Minimum optical phonon frequency and formation energy for a set of crystals that contain tellurium

We calculated the minimum optical phonon frequency and formation energy of 16 crystals that contain tellurium with PET-OMat-S+D3(BJ) in UPET 0.3.1 and give the results in the table.

```
crystal       structure  min. optical phonon at Γ (cm⁻¹)  formation energy (eV/atom)
Hg2TeSe           P-4m2                            16.14                       -0.11
CdPbTeSe           Pmm2                            18.22                       -0.30
Ga4Te3S            P3m1                            18.78                       -0.36
W2TeSe3            Pmm2                            20.98                       -0.42
MoTeSe             Pnma                            22.85                       -0.47
Zn8Te7Se           Pmm2                            28.15                       -0.41
Bi3SbTe5S            Cm                            31.76                       -0.22
Bi3Sb3Te5Se4         Cm                            40.55                       -0.23
BiSbTe2Se            Pm                            41.58                       -0.23
Zn2CdTe2Se        I-4m2                            41.73                       -0.43
BiSb3Te3Se3          Cm                            43.00                       -0.25
ZnCu2GeTe4        I-42m                            46.67                       -0.11
InSb3Te3Se3          Pm                            46.81                       -0.24
Sb6Te7Se2          C2/m                            52.00                       -0.15
YAgTeSe             R3m                            56.21                       -1.02
Mo3TeSe4S            Cm                            83.00                       -0.66
```

In this table the minimum optical phonon frequency and the formation energy show no clear relation. Of the crystals in the table, Mo3TeSe4S has the highest minimum optical phonon frequency, 83.00 cm⁻¹, and Hg2TeSe the lowest, 16.14 cm⁻¹.

Not all of these crystals are necessarily possible to make. The calculations do not settle that, and some exist only on paper.